# Density and volume per atom of crystals that contain copper

Below are 7 crystals that contain copper. For each one the table gives the density and volume per atom, as calculated with r2SCAN in the unnamed code.

| crystal | density (g/cm³) | volume per atom (Å³) |
|---|---|---|
| AlCu8 (I4/mmm) | 8.4 | 11.725 |
| AlCu6Ge (Pmm2) | 8.2 | 12.207 |
| Y2CuO4 (I4/mmm) | 5.9 | 12.277 |
| Al5Cu (P-3m1) | 3.6 | 15.118 |
| AlCu3Ag3Sn (Pm) | 8.8 | 15.547 |
| Al4CuMo (I4/mmm) | 4.2 | 17.509 |
| Hf5CuSn3 (P6_3/mcm) | 11.9 | 20.366 |

Knowing the density of a crystal in this set tells you little about its volume per atom. Density in g/cm³ is 1.6605 times the mean atomic mass in u divided by the volume per atom in Å³. The largest volume per atom in the table belongs to Hf5CuSn3 (20.366 Å³). The smallest volume per atom belongs to AlCu8 (11.725 Å³).